The table below lists the density and mean nearest-neighbour distance of 13 crystals of space group R-3m, calculated with LDA in CP2K 2026.2.

<table>
<tr><th>crystal</th><th>density (g/cm³)</th><th>mean nearest-neighbour distance (Å)</th></tr>
<tr><td>SnPb4Se5</td><td>8.33</td><td>2.98</td></tr>
<tr><td>CdSn3Se2S2</td><td>6.11</td><td>2.84</td></tr>
<tr><td>KYS2</td><td>3.32</td><td>2.80</td></tr>
<tr><td>InAgSe2</td><td>7.45</td><td>2.76</td></tr>
<tr><td>Ca2BrN</td><td>3.75</td><td>2.57</td></tr>
<tr><td>AlSiTe</td><td>3.86</td><td>2.48</td></tr>
<tr><td>AlAs</td><td>3.66</td><td>2.45</td></tr>
<tr><td>Si4Sn</td><td>3.49</td><td>2.37</td></tr>
<tr><td>ZnSnN2</td><td>8.09</td><td>2.20</td></tr>
<tr><td>NaTiO2</td><td>4.31</td><td>2.10</td></tr>
<tr><td>ZnGeN2</td><td>7.46</td><td>2.06</td></tr>
<tr><td>ZnSiN2</td><td>6.03</td><td>1.97</td></tr>
<tr><td>Ti3NO3</td><td>4.70</td><td>1.91</td></tr>
</table>

Sorting the entries by density gives no recognizable pattern in the mean nearest-neighbour distance. Although the density of CdSn3Se2S2 (6.11 g/cm³) is close to that of ZnSiN2 (6.03 g/cm³), their mean nearest-neighbour distance differs clearly, at 2.84 Å and 1.97 Å.